Films that contain tungsten: work function, surface energy and density of states near the Fermi level

The following table covers 7 films that contain tungsten. The work function, surface energy and density of states near the Fermi level given there were calculated in CP2K 2026.2 with PBE.

| crystal | crystal structure | film | work function (eV) | surface energy (J/m²) | DOS within 0.2 eV of the Fermi level (states/eV per atom) |
|---|---|---|---|---|---|
| WC(11-20) | WC type | 8.8 Å | 4.71 | 3.85 | 0.392 |
| Nb3WSi8(010) | Immm | 8.1 Å | 4.31 | 1.91 | 0.437 |
| W2Si3Ge(001) | Imma | 8.0 Å | 4.42 | 2.05 | 0.467 |
| W3Mo2Si10(010) | Fmmm | 7.9 Å | 4.54 | 2.40 | 0.547 |
| W5Mo(010) | Cmmm | 9.0 Å | 4.88 | 3.27 | 0.697 |
| CrW4(0001) | R-3m | 9.0 Å | 4.07 | 3.81 | 0.942 |
| TaW(100) | Cmmm | 12.8 Å | 3.91 | 3.50 | 0.997 |

- The surface energy is highest for WC(11-20) and lowest for Nb3WSi8(010), at 3.85 J/m² and 1.91 J/m².
- In this table, the surface energy and the density of states near the Fermi level do not appear to be related in any clear way.
- The mean surface energy is 2.12 J/m² for the 3 crystals that contain silicon, against 3.61 J/m² for the rest.